This table contains mean nearest-neighbour distance and density of 8 crystals of space group P-3m1 that contain rhodium. The values come from SevenNet-l3i5 calculations run in SevenNet.

| crystal | mean nearest-neighbour distance (Å) | density (g/cm³) |
|---|---|---|
| Al3Ni2Rh | 2.53 | 6.587 |
| RhRu2 | 2.66 | 11.984 |
| Cs4PtRhF12 | 2.24 | 4.853 |
| Al3RhRu2 | 2.59 | 7.916 |
| Co2Rh | 2.50 | 10.147 |
| Al3Co2Rh | 2.48 | 6.773 |
| Al3CuRh | 2.48 | 5.317 |
| RhRu5 | 2.66 | 12.047 |

Mean nearest-neighbour distance and density tend to move together here. Crystals with a larger mean nearest-neighbour distance mostly show a higher density. Compared with Co2Rh, Al3Ni2Rh has a larger mean nearest-neighbour distance (2.53 Å against 2.50 Å) but a lower density (6.587 g/cm³ against 10.147 g/cm³), contrary to the tendency.